For 13 crystals that contain zirconium, I calculated mean nearest-neighbour distance and formation energy with PBE in VASP, and the table collects them. Unlike the other columns, the mean atomic mass follows from the formula alone.

```
crystal     structure  mean nearest-neighbour distance (Å)  formation energy (eV/atom)  mean atomic mass (u)
Zr2VCN2          P3m1                                 2.21                     -1.2451                  45.6
Zr2TiSnTe8       P2/m                                 2.85                     -0.6163                 114.2
ZrHf2CN2       I4/mmm                                 2.28                     -1.5348                  81.4
ZrCuP           P-62m                                 2.52                     -0.7845                  61.9
BaZrAl4Si4       P2/m                                 2.59                     -0.1869                  44.9
ZrHf3O8          C2/m                                 2.07                     -3.5444                  62.9
Sr2ZrTiO6        P4mm                                 2.09                     -3.2151                  41.0
Zr4ZnAg          Cmmm                                 2.99                     -0.1298                  89.7
Ba2ZrNbO6      P4/mmm                                 2.25                     -3.0554                  55.5
ZrSi3O8           R3m                                 1.65                     -2.8625                  25.3
ZrTiSn2O6        P4mm                                 2.01                     -2.3762                  47.3
K2ZrZnS4        F-43m                                 2.83                     -0.9831                  45.4
Zr3HfN4          C2/m                                 2.27                     -1.7661                  63.5
```

In general, a larger mean nearest-neighbour distance comes with a higher formation energy in this table. Compare ZrHf3O8 with ZrSi3O8: ZrHf3O8 has the larger mean nearest-neighbour distance, 2.07 Å against 1.65 Å, while its formation energy of -3.5444 eV/atom is lower than the -2.8625 eV/atom of ZrSi3O8. If you take the 5 crystals that contain oxygen, their formation energy averages -3.0107 eV/atom, while the rest come to -0.9058 eV/atom.